Calculated outward shift of the neighbours, maximum shift of a host atom and defect formation energy of silicon vacancies

The table lists the calculated outward shift of the neighbours, maximum shift of a host atom and defect formation energy of 12 silicon vacancies, obtained with PET-OMat-S in UPET 0.3.1.

```
crystal    crystal structure                                                                 defect  mean outward shift of neighbours (Å)  max. shift of a host atom (Å)  defect formation energy (eV)
SiGe                      Cm                             Si vacancy (site 4 of 6), cell of 23 atoms                                 -0.11                          0.381                         2.629
ZrNiRuSi2              I-4m2                                           Si vacancy, cell of 24 atoms                                 -0.20                          0.351                         2.863
Si3C                   P-4m2                            Si vacancy (next to 4 Si), cell of 31 atoms                                 -0.24                          0.439                        -0.525
HfTiSi3Ge                 Cm             Si vacancy (next to 1 Ge, 1 Si and 4 Ti), cell of 23 atoms                                 -0.04                          0.279                         0.621
Si3Ge2C                 P3m1                            Si vacancy (next to 4 Ge), cell of 23 atoms                                 -0.30                          0.356                         1.331
SiGe3                   C2/m  Si vacancy, +0.8% biaxial strain in the (100) plane, cell of 31 atoms                                 -0.30                          0.334                         2.536
TiSi2                   Cmcm                             Si vacancy (8-fold site), cell of 29 atoms                                 -0.03                          0.114                         1.309
MgCuSi                 P-62m                   Si vacancy (next to 6 Cu and 3 Mg), cell of 26 atoms                                 -0.08                          0.515                         0.322
W2Si3Ge                 Cmmm              Si vacancy (next to 2 Ge, 3 Si and 5 W), cell of 23 atoms                                 -0.02                          0.154                         1.997
CoNiSi4                 C2/m                             Si vacancy (site 2 of 4), cell of 35 atoms                                 -0.02                          0.098                         1.894
Si7SnC8                   Cm                             Si vacancy (site 1 of 7), cell of 31 atoms                                  0.15                          0.265                         7.487
Si2Ge3Sn                P3m1                             Si vacancy (site 2 of 2), cell of 23 atoms                                 -0.20                          0.400                         2.118
```

The table shows no clear relation between defect formation energy and maximum shift of a host atom. The defect formation energy of the Si vacancy in Si3Ge2C (1.331 eV) is close to that of the Si vacancy in TiSi2 (1.309 eV), while the maximum shift of a host atom is 0.356 Å and 0.114 Å respectively.

The energies refer to neutral defects and to the exchange of atoms with the pure elements.